## Overview of lattice parameter b and lattice parameter c in crystals of space group P1 that contain nitrogen

Below are the lattice parameter b and lattice parameter c of 12 crystals of space group P1 that contain nitrogen. Every value was computed with LDA using SIESTA.

| crystal | b (Å) | c (Å) |
|---|---|---|
| Ta3Nb3P4N2 | 5.93 | 7.06 |
| GaIn5As4N2 | 6.83 | 6.86 |
| Mg4SiGe2SnN8 | 5.52 | 6.66 |
| Mg4Si2GeSnN8 | 5.47 | 6.58 |
| YSc2InN4 | 6.48 | 6.50 |
| YSc2GaN4 | 6.37 | 6.39 |
| YSc2AlN4 | 6.32 | 6.35 |
| ScAl6GaN8 | 5.93 | 6.28 |
| Ga6AsP3N2 | 6.25 | 6.27 |
| YScAl2N4 | 6.15 | 6.25 |
| Y2ScAl5N8 | 6.08 | 6.17 |
| Si2Ge3SnN8 | 5.88 | 5.89 |

Set against each other, the lattice parameter b and the lattice parameter c of these crystals show no clear connection. Of all the entries, Ta3Nb3P4N2 comes out with the largest lattice parameter c (7.06 Å) and Si2Ge3SnN8 with the smallest lattice parameter c (5.89 Å). In YSc2AlN4 6.35 Å, YSc2GaN4 6.39 Å, YSc2InN4 6.50 Å, where only one element moves down its group of the periodic table, the lattice parameter c goes up each time.

Whether all of these crystals can be made is not something these calculations show. Some of them have only ever been modelled.